### Calculated bulk modulus, longitudinal speed of sound, Young's modulus and mean nearest-neighbour distance of crystals that contain sodium

The table below lists the bulk modulus, longitudinal speed of sound, Young's modulus and mean nearest-neighbour distance of 16 crystals that contain sodium, calculated with PET-MAD-S 1.6 in UPET 0.3.1.

| crystal | bulk modulus (GPa) | longitudinal speed of sound (km/s) | Young's modulus (GPa) | mean nearest-neighbour distance (Å) |
|---|---|---|---|---|
| Na3Sb (I4/mmm) | 21.82 | 3.54 | 31 | 3.220 |
| Na6BiP (P-6m2) | 21.45 | 3.46 | 26 | 2.950 |
| NaAu2 (cubic Laves) | 74.47 | 3.13 | 74 | 2.942 |
| Cs2NaSbCl6 (Fm-3m) | 20.88 | 3.33 | 30 | 2.893 |
| Na4Ag4Te2SeS (I4mm) | 35.90 | 3.26 | 40 | 2.864 |
| Na2Mg2SbAs (Pccm) | 30.07 | 4.07 | 44 | 2.863 |
| Na2AgAs (Cmcm) | 28.92 | 3.52 | 43 | 2.785 |
| NaLiGa2Te4 (I-4) | 26.95 | 3.05 | 27 | 2.704 |
| CsNa3Se6 (Cm) | 18.82 | 2.89 | 26 | 2.676 |
| NaInS2 (I-42d) | 32.18 | 3.75 | 25 | 2.545 |
| NaLi5Br2Cl4 (C2/m) | 30.47 | 4.56 | 45 | 2.532 |
| NaAgF2 (P4/mmm) | 60.14 | 3.97 | 39 | 2.396 |
| Na3ClF2 (C2/c) | 23.61 | 4.11 | 35 | 2.323 |
| Na2HF (P4/mmm) | 34.31 | 5.75 | 67 | 2.323 |
| Na3YF6 (P2_1/c) | 39.73 | 4.55 | 52 | 2.190 |
| NaScW2O8 (I-4) | 98.23 | 4.54 | 80 | 1.879 |

Crystals with a higher Young's modulus generally have a higher bulk modulus as well, although the trend is not without exceptions. The tendency does not hold for Na3Sb and NaInS2. The Young's modulus is 31 GPa for Na3Sb and 25 GPa for NaInS2, while the bulk modulus is 21.82 GPa and 32.18 GPa respectively, so the bulk modulus of Na3Sb is lower. The comparison of NaLi5Br2Cl4 with NaAgF2 also runs counter to the trend. With 45 GPa, NaLi5Br2Cl4 has the higher Young's modulus (the value for NaAgF2 is 39 GPa), but its bulk modulus of 30.47 GPa is lower than the 60.14 GPa obtained for NaAgF2. In terms of Young's modulus, the extremes are NaScW2O8 (80 GPa) and NaInS2 (25 GPa).